Crystals with the Heusler structure: density, maximum atomic spin moment and lattice parameter a

Using Quantum ESPRESSO 7.5 and PBE, I worked out the density, maximum atomic spin moment and lattice parameter a of 11 crystals with the Heusler structure. The results are gathered in the table.

```
crystal  density (g/cm³)  max. spin moment of an atom (μB)  a (Å)
Hf2CoPd            12.70                             0.000  6.489
Mn2AlW             10.41                             0.613  5.893
NiRh2Sn            10.71                             0.662  6.194
TiCo2Sn             8.37                             1.101  6.089
CoAg2Bi            10.42                             1.580  6.756
CoAg2Sn             9.37                             1.605  6.532
FeCo2Pt            12.06                             2.898  5.878
Cr2CoPb             9.51                             3.038  6.370
MnCo2Sb             9.00                             3.420  6.014
MnAlPt2            13.19                             3.774  6.195
MnCd2Rh             9.28                             3.782  6.495
```

If I sort the table by lattice parameter a, CoAg2Bi comes out on top at 6.756 Å and FeCo2Pt at the bottom at 5.878 Å. Knowing the lattice parameter a of a crystal in this table does not help much in guessing its maximum atomic spin moment. Nearly equal lattice parameters a need not mean similar maximum atomic spin moments. Hf2CoPd has 6.489 Å and 0.000 μB, MnCd2Rh has 6.495 Å and 3.782 μB.